# Calculated Fermi velocity and volume per atom of crystals of space group I4/mmm

The Fermi velocity and volume per atom given below for 11 crystals of space group I4/mmm were obtained from LDA calculations performed with VASP. The mean atomic mass is fixed by the chemical formula and is therefore not a result of the calculations.

<table>
<tr><th>crystal</th><th>mean Fermi velocity (×10⁵ m/s)</th><th>volume per atom (Å³)</th><th>mean atomic mass (u)</th></tr>
<tr><td>VAl3</td><td>2.15</td><td>14.1</td><td>33.0</td></tr>
<tr><td>Ti2In</td><td>2.64</td><td>17.5</td><td>70.2</td></tr>
<tr><td>Cr2Al</td><td>2.83</td><td>11.9</td><td>43.7</td></tr>
<tr><td>Ti2Cd</td><td>2.96</td><td>17.0</td><td>69.4</td></tr>
<tr><td>Co</td><td>3.16</td><td>10.2</td><td>58.9</td></tr>
<tr><td>Al3W</td><td>3.72</td><td>14.6</td><td>66.2</td></tr>
<tr><td>Ti2Pd</td><td>4.15</td><td>15.1</td><td>67.4</td></tr>
<tr><td>CaMg2</td><td>6.37</td><td>26.3</td><td>29.6</td></tr>
<tr><td>Cu3Pd</td><td>8.02</td><td>11.8</td><td>74.3</td></tr>
<tr><td>Au3Pd</td><td>9.35</td><td>16.0</td><td>174.3</td></tr>
<tr><td>Cu</td><td>11.10</td><td>11.0</td><td>63.5</td></tr>
</table>

The volume per atom and the mean atomic mass do not appear to be correlated in any obvious way for these crystals. Across the table, the volume per atom is largest for CaMg2 (26.3 Å³) and smallest for Co (10.2 Å³).